For 13 crystals of three elements, the volume per atom and elastic constant C33 were calculated with MACE-MPA-0 using MACE, and the results are given below.

```
crystal   structure  volume per atom (Å³)  C33 (GPa)
Cd2AsI        P-6m2                 28.54         70
CoRuSn4      P4/mmm                 20.49        140
Cu2ICl         R-3m                 20.34         68
LuPdGe       P6_3mc                 19.16        127
ZrTiGe       I4/mmm                 18.47        269
MgCu2Sn    P6_3/mmc                 16.78        156
HgRu4Pb       P-6m2                 16.46        382
NbWMo2       P4/mmm                 16.44        539
TaNiGe       P4/nmm                 15.71        299
In4Ni7Au      P-6m2                 14.96        238
TaCo2Ir      P4/mmm                 13.23        404
FeCoPd         P3m1                 13.09        305
FeMoP2        P-3m1                 12.83        411
```

The volume per atom generally runs against the elastic constant C33: a higher elastic constant C33 mostly comes with a smaller volume per atom. Against this tendency, NbWMo2 combines a higher elastic constant C33 than FeCoPd (539 GPa against 305 GPa) with a volume per atom that is larger (16.44 Å³ against 13.09 Å³). The largest volume per atom in the table belongs to Cd2AsI (28.54 Å³), the smallest to FeMoP2 (12.83 Å³).